For 9 hydrogen-doped crystals, the change in volume per atom, gap between filled and empty levels, maximum atomic spin moment and substitution energy were calculated with PBEsol using the unnamed code, and the results are gathered in the following table.

\begin{tabular}{lrrrrrr}
\hline
crystal & crystal structure & defect & change in volume (\%) & gap between filled and empty levels (eV) & max. spin moment of an atom (μB) & substitution energy (eV) \\
\hline
Ca2SiO4 & I4/mmm & H-doped, cell of 35 atoms & 1.0 & 0.00 & 0.10 & 6.6 \\
TaNbO5 & P2/m & H-doped, cell of 28 atoms & 5.0 & 0.09 & 0.11 & 4.4 \\
GeNi2O4 & spinel & H-doped, cell of 28 atoms & -0.2 & 0.12 & 1.57 & 2.9 \\
ZrSiO4 & I4\_1/amd & H-doped, cell of 36 atoms & 0.8 & 0.16 & 0.19 & 6.4 \\
GeO2 & P3\_121 & H-doped, cell of 27 atoms & 1.7 & 0.36 & 0.10 & 4.0 \\
LiNbO3 & R-3 & H-doped, cell of 40 atoms & 0.2 & 0.40 & 0.21 & 4.7 \\
Si2N2O & Cmc2\_1 & H-doped, cell of 60 atoms & 0.8 & 0.73 & 0.11 & 6.6 \\
CaSeO4 & I4\_1/a & H-doped, cell of 24 atoms & 0.9 & 0.88 & 0.37 & 3.2 \\
BeO & wurtzite & H-doped, cell of 72 atoms & 0.4 & 0.95 & 0.07 & 9.0 \\
\hline
\end{tabular}

- Of all the crystals listed, H-doped GeNi2O4 shows the largest maximum atomic spin moment (1.57 μB), while the smallest maximum atomic spin moment belongs to H-doped BeO (0.07 μB).
- As a rough tendency, rather than a strict rule, the substitution energy is lower for those crystals whose maximum atomic spin moment is larger.
- H-doped ZrSiO4 runs against this tendency: its maximum atomic spin moment of 0.19 μB is larger than that of H-doped GeO2 (0.10 μB), yet its substitution energy, 6.4 eV, is higher than the 4.0 eV found for H-doped GeO2.

Here the defects carry no charge, and their energies are defined with respect to atoms exchanged with the pure elements.